## Defect formation energy and gap between filled and empty levels in a set of oxygen interstitials in crystals that contain sulfur

The unnamed code was used with PBEsol for all entries. The table holds defect formation energy and gap between filled and empty levels. It covers 8 oxygen interstitials in crystals that contain sulfur.

```
crystal      crystal structure                            defect  defect formation energy (eV)  gap between filled and empty levels (eV)
Zn5Cd2Se2S5                R3m  O interstitial, cell of 43 atoms                         0.265                                     1.220
Mg2SeS                     R3m  O interstitial, cell of 33 atoms                        -0.818                                     2.234
ZnCd3SeS3                 Ima2  O interstitial, cell of 33 atoms                        -0.104                                     0.832
Zn2CdS3                  I-4m2  O interstitial, cell of 31 atoms                         0.029                                     1.432
Zn2Cd2HgS5                 R3m  O interstitial, cell of 31 atoms                         0.005                                     0.525
Pb3Te2S                 I4/mmm  O interstitial, cell of 31 atoms                         0.714                                     0.000
Be4CdSe2S3                 R3m  O interstitial, cell of 41 atoms                        -0.345                                     1.774
Fe2TeSO8F2                  C2  O interstitial, cell of 29 atoms                         1.779                                     0.649
```

The top value of the gap between filled and empty levels belongs to the O interstitial in Mg2SeS: 2.234 eV. The bottom value belongs to the O interstitial in Pb3Te2S: 0.000 eV. The gap between filled and empty levels tends to go against the defect formation energy. Crystals whose defect formation energy is higher mostly have a gap between filled and empty levels that is smaller.

Not every pair fits. The O interstitial in Zn5Cd2Se2S5 has the higher defect formation energy, 0.265 eV compared with 0.005 eV for the O interstitial in Zn2Cd2HgS5. Its gap between filled and empty levels, 1.220 eV, is larger than the 0.525 eV of the O interstitial in Zn2Cd2HgS5. Consider the crystals that contain selenium. There are 4 of them. On average their gap between filled and empty levels is 1.515 eV, against 0.651 eV for the others.

Two conventions apply. The defects are neutral. Atoms are exchanged with the pure elements.